The table below contains 13 point defects in crystals that contain chromium. For each of them it gives the defect formation energy, maximum gap near the Fermi level and maximum atomic spin moment, which were calculated with PBE using Quantum ESPRESSO 7.5.

```
crystal     crystal structure                                               defect  defect formation energy (eV)  max. gap near the Fermi level (eV)  max. spin moment of an atom (μB)
K3NaCr2O8               P-3m1                         Cr vacancy, cell of 27 atoms                        14.559                                1.84                               1.5
NaCrSe2                  R-3m                    Li interstitial, cell of 29 atoms                         0.139                                0.70                               3.0
Cs2CrAgCl6              P-3m1                    Cs interstitial, cell of 31 atoms                        −0.766                                0.64                               3.3
Cr4AlCuS8               F-43m  S vacancy (next to 1 Al and 3 Cr), cell of 27 atoms                         3.354                                0.25                               2.8
La2CrAlO6                 R-3                  La-on-Al antisite, cell of 40 atoms                         4.068                                1.43                               2.2
NaCrSeS                   R3m                         Na vacancy, cell of 27 atoms                         1.965                                0.88                               2.7
CrInH2O4                   Pm                     H interstitial, cell of 33 atoms                         1.565                                1.25                               2.6
MgCr2O4                spinel                  Mg-on-Cr antisite, cell of 28 atoms                        −1.460                                0.98                               2.4
LiCrO2                   C2/m                          O vacancy, cell of 31 atoms                         4.648                                1.23                               2.4
CrAuS2                   R-3m                         Au vacancy, cell of 27 atoms                         0.601                                0.76                               2.6
LiCrSeS                   R3m                   S-on-Se antisite, cell of 28 atoms                        −0.312                                0.95                               2.8
LiCrAsBr                 P3m1                         As vacancy, cell of 35 atoms                         1.907                                0.43                               3.4
KCrS2                    R-3m                         Cr vacancy, cell of 27 atoms                         3.745                                0.85                               2.4
```

Looking at the maximum gap near the Fermi level and the maximum atomic spin moment side by side, one tends to fall as the other rises. Not every pair follows the trend. The S-on-Se antisite in LiCrSeS, whose maximum gap near the Fermi level is larger than that of the Au vacancy in CrAuS2 (0.95 eV versus 0.76 eV), has a maximum atomic spin moment of 2.8 μB, which is larger than the 2.6 μB found for the Au vacancy in CrAuS2. The mean maximum gap near the Fermi level is 1.35 eV for the 5 crystals that contain oxygen and 0.68 eV for all the others.